The table below lists the mean nearest-neighbour distance, ionisation energy and electron affinity of 10 single layers that contain selenium, calculated with SCAN in VASP 6.6.1.

```
crystal    mean nearest-neighbour distance (Å)  ionisation energy (eV)  electron affinity (eV)
Sc2Te2Se                                 2.792                    5.66                   4.603
BiSbTeSe2                                2.906                    5.81                   4.832
PtSnSe4                                  2.536                    5.71                   4.557
PtSe2                                    2.491                    5.91                   4.219
HfPtSe4                                  2.550                    5.47                   4.874
ZrHfSe4                                  2.667                    5.94                   5.089
WSe2                                     2.524                    5.29                   3.647
GeSe2                                    2.382                    5.19                   4.217
MoSe2                                    2.525                    5.55                   3.971
W3Se4S2                                  2.450                    5.46                   3.704
```

Of all entries, GeSe2 has the smallest mean nearest-neighbour distance at 2.382 Å, and BiSbTeSe2 the largest at 2.906 Å. Where the electron affinity is larger, the mean nearest-neighbour distance is mostly larger as well. For GeSe2 (electron affinity 4.217 eV, mean nearest-neighbour distance 2.382 Å) and WSe2 (electron affinity 3.647 eV, mean nearest-neighbour distance 2.524 Å), the tendency fails: the larger electron affinity belongs to GeSe2, yet its mean nearest-neighbour distance is smaller.